Calculations with HSE06, carried out in PySCF, provide the minimum direct gaps of the 13 crystals with the wurtzite structure listed in the table below. The crystal structures used in these calculations had previously been relaxed with PBE. The mean atomic mass listed in the table is not a result of the calculations but follows directly from the chemical formula.

| crystal | mean atomic mass (u) | minimum direct gap (eV) |
|---|---|---|
| InN | 64.4 | 0.385 |
| SiSn | 73.4 | 0.701 |
| GaAs | 72.3 | 0.759 |
| AlSb | 74.4 | 1.480 |
| ZnTe | 96.5 | 1.768 |
| CdS | 72.2 | 1.865 |
| AlAs | 51.0 | 2.428 |
| GaN | 41.9 | 2.763 |
| AlP | 29.0 | 3.240 |
| BP | 20.9 | 3.671 |
| SiC | 20.0 | 5.121 |
| LiCl | 21.2 | 7.126 |
| BN | 12.4 | 9.912 |

The minimum direct gap ranges from 0.385 eV for InN to 9.912 eV for BN. As a general tendency, rather than a rule, the crystals with a larger minimum direct gap are those with a lower mean atomic mass. Compared with InN, ZnTe has the larger minimum direct gap (1.768 eV against 0.385 eV) and nevertheless the higher mean atomic mass (96.5 u against 64.4 u), contrary to the tendency. As one element is replaced by its heavier group neighbours (AlP 3.240 eV, AlAs 2.428 eV, AlSb 1.480 eV), the minimum direct gap declines steadily.